Calculated density and volume per atom of crystals that contain hydrogen

Using VASP and PBE, we calculated the density and volume per atom for 21 crystals that contain hydrogen, and the table shows the results. Unlike the other properties, the mean atomic mass needs no calculation beyond simple arithmetic, since it comes straight from the formula.

| crystal | density (g/cm³) | mean atomic mass (u) | volume per atom (Å³) |
|---|---|---|---|
| KNaHCl (P4/nmm) | 1.7 | 24.64 | 24.3 |
| GaH (P4/mmm) | 4.8 | 35.37 | 12.3 |
| SnH (I4/mmm) | 6.4 | 59.86 | 15.6 |
| ZrH (I4/mmm) | 6.3 | 46.12 | 12.1 |
| CdH2 (P4/mmm) | 5.1 | 38.14 | 12.4 |
| TiH5 (P1) | 1.8 | 8.82 | 7.9 |
| In3H (P6/mmm) | 5.5 | 86.37 | 26.1 |
| CsH2 (P6/mmm) | 3.8 | 44.98 | 19.5 |
| ZrH4 (P4/mmm) | 4.9 | 19.05 | 6.4 |
| Hf3H4C2 (P-6) | 10.0 | 62.61 | 10.4 |
| SnH (P2/m) | 5.3 | 59.86 | 18.6 |
| Hf2H5 (P-6m2) | 8.6 | 51.72 | 10.0 |
| OsH (rock salt) | 19.2 | 95.62 | 8.3 |
| CdH6 (F-43m) | 3.6 | 16.92 | 7.9 |
| Mo3H (P6_3/mmc) | 9.2 | 72.21 | 13.1 |
| HgPbH3 (P4/mmm) | 8.5 | 82.16 | 16.0 |
| Na5H (P6/mmm) | 0.9 | 19.33 | 36.7 |
| BaHf3H2 (P4/mmm) | 9.4 | 112.47 | 19.8 |
| CaH (Cmcm) | 1.9 | 20.54 | 18.0 |
| Li3H2 (P4/mbm) | 0.8 | 4.57 | 10.1 |
| Sc2H (Pmna) | 2.9 | 30.31 | 17.3 |

No crystal in the table exceeds the density of OsH, at 19.2 g/cm³, and none falls below that of Li3H2, at 0.8 g/cm³. Here mean atomic mass and density go hand in hand. Where the mean atomic mass is higher, the density is usually higher too. KNaHCl and CdH6 go against this trend. KNaHCl has the higher mean atomic mass (24.64 u against 16.92 u), yet its density is lower, at 1.7 g/cm³ against 3.6 g/cm³. Despite its heavier atoms, KNaHCl falls behind CdH6 in density. Each of its atoms occupies 24.3 Å³, against 7.9 Å³ in CdH6, and since density is mean atomic mass divided by volume per atom, this is the whole story. Split the table in two. The 3 crystals that contain hafnium average 9.3 g/cm³ in density, the others 5.1 g/cm³.